Calculated minimum optical phonon frequency, maximum zone-centre phonon frequency without LO shift, mean nearest-neighbour distance and density for crystals that contain cobalt

All values in this table were calculated with SevenNet-0, using SevenNet 0.13.0. It covers the minimum optical phonon frequency, maximum zone-centre phonon frequency without LO shift, mean nearest-neighbour distance and density of 10 crystals that contain cobalt.

| crystal | structure | min. optical phonon at Γ (cm⁻¹) | max. phonon at Γ, no LO shift (cm⁻¹) | mean nearest-neighbour distance (Å) | density (g/cm³) |
|---|---|---|---|---|---|
| CoCuW2 | P4/mmm | -67 | 218.6 | 2.622 | 14.7 |
| TiTaCo2 | Pmm2 | 43 | 205.7 | 2.524 | 10.4 |
| ThCo2H2 | P6/mmm | -696 | 694.0 | 2.032 | 10.0 |
| CoRePb2O6 | I4/m | -82 | 665.6 | 2.090 | 9.7 |
| Nb3Co8 | C2/m | 70 | 227.8 | 2.545 | 9.2 |
| FeCo2Ge | Heusler | 72 | 213.7 | 2.483 | 8.7 |
| Fe2Co3Ni3 | P-4m2 | 111 | 249.3 | 2.497 | 8.7 |
| In2Co | I4/mmm | 55 | 137.3 | 2.746 | 8.5 |
| Al2Co | CdI2 type | 187 | 352.1 | 2.438 | 4.6 |
| Cs3CoF6 | Fm-3m | -53 | 350.1 | 2.286 | 4.5 |

ThCo2H2 came out with the highest maximum zone-centre phonon frequency without LO shift, 694.0 cm⁻¹. At the other end, In2Co gave 137.3 cm⁻¹. A larger mean nearest-neighbour distance mostly went together with a lower maximum zone-centre phonon frequency without LO shift. The trend did not hold for CoCuW2 compared with TiTaCo2. Although CoCuW2 had the larger mean nearest-neighbour distance (2.622 Å versus 2.524 Å), its maximum zone-centre phonon frequency without LO shift (218.6 cm⁻¹) was higher than that of TiTaCo2 (205.7 cm⁻¹). Where the table listed a negative phonon frequency, this stood for an imaginary frequency. The structure in question was therefore not stable as given.